## Crystals of space group Amm2, calculated minimum direct gap and formation energy

This page collects calculated minimum direct gap and formation energy for 9 crystals of space group Amm2. The calculations used rVV10 in VASP.

```
crystal  minimum direct gap (eV)  formation energy (eV/atom)
AlBN2                       2.56                     -0.8931
AlB2N3                      2.39                     -1.0133
Tl2ICl                      1.50                     -0.9833
In2ICl                      1.22                     -0.8689
WMoO6                       0.95                     -2.1728
ScB2N3                      0.74                     -0.8923
AlB3P4                      0.72                      0.1313
ScB3N4                      0.58                     -0.5974
B4AsN3                      0.29                     -0.2751
```

The formation energy and the minimum direct gap tend to move in opposite directions. Compare AlBN2 (formation energy -0.8931 eV/atom, minimum direct gap 2.56 eV) with WMoO6 (formation energy -2.1728 eV/atom, minimum direct gap 0.95 eV). Here the crystal with the higher formation energy has the larger minimum direct gap. Of all entries, AlB3P4 has the highest formation energy, 0.1313 eV/atom. WMoO6 has the lowest one, -2.1728 eV/atom.